**Notes on crystals that contain sodium: mean nearest-neighbour distance and band gap**

Calculations with PBEsol in GPAW 26.7.0 give the mean nearest-neighbour distance and band gap of 12 crystals that contain sodium. The table collects the results. The mean atomic mass is not a result of the calculations. It follows directly from the formula. Calculations of this kind do not show whether all of these crystals can be made. Some of them exist only on paper.

| crystal | mean atomic mass (u) | mean nearest-neighbour distance (Å) | band gap (eV) |
|---|---|---|---|
| NaLiCl2 (Amm2) | 25.2 | 2.4933 | 4.87 |
| Na2BH4ClO4 (P4/nmm) | 13.4 | 1.3687 | 4.66 |
| NaAgB2H8 (P3m1) | 13.4 | 1.3704 | 3.38 |
| NaNbO3 (cubic perovskite) | 32.8 | 2.1312 | 1.62 |
| Na2S3 (Cmc2_1) | 28.4 | 2.4169 | 1.10 |
| NaBiS2 (I4_1/amd) | 74.0 | 2.7988 | 0.72 |
| KNaGa2Te4 (I422) | 89.0 | 2.8444 | 0.33 |
| NaMg14Ta (P-6m2) | 34.0 | 3.0599 | 0.00 |
| NaSi2 (P4_132) | 26.4 | 2.6134 | 0.00 |
| CsK2Na (P4/mmm) | 58.5 | 4.3248 | 0.00 |
| Na3Li3ZnGa2 (Cm) | 32.7 | 2.7327 | 0.00 |
| NaLaCu10 (P6/mmm) | 66.4 | 2.5425 | 0.00 |

At the top of the range lies CsK2Na, with a mean nearest-neighbour distance of 4.3248 Å. At the bottom lies Na2BH4ClO4, with 1.3687 Å. An inverse trend is visible. Crystals with a larger band gap mostly show a smaller mean nearest-neighbour distance. NaBiS2 is an exception. Its band gap is larger than that of NaLaCu10 (0.72 eV against 0.00 eV). Yet its mean nearest-neighbour distance, 2.7988 Å, is larger than that of NaLaCu10, 2.5425 Å. The same holds for KNaGa2Te4 and NaSi2. The band gap of KNaGa2Te4 is 0.33 eV, and that of NaSi2 is 0.00 eV. Thus KNaGa2Te4 has the larger band gap. Its mean nearest-neighbour distance of 2.8444 Å is nevertheless larger than the 2.6134 Å of NaSi2.